Calculated values of volume per atom and density for 6 crystals of space group Pm-3m that contain oxygen follow. Method: vdW-DF-cx. Program: SIESTA 5.4.2. The mean atomic mass requires no calculation beyond the formula.

\begin{tabular}{lrrr}
\hline
crystal & volume per atom (Å³) & density (g/cm³) & mean atomic mass (u) \\
\hline
Ba3PbO & 32.19 & 6.6 & 127 \\
Sr3PbO & 27.00 & 6.0 & 97 \\
Ca3PbO & 22.33 & 5.1 & 69 \\
Cr3GaO & 10.96 & 7.3 & 48 \\
MgZn3O4 & 9.82 & 6.0 & 36 \\
Mg3ZnO4 & 9.71 & 4.3 & 25 \\
\hline
\end{tabular}

The ranking by the volume per atom matches the ranking by the mean atomic mass for every crystal. The 3 crystals that contain lead have a mean volume per atom of 27.17 Å³, the others one of 10.16 Å³.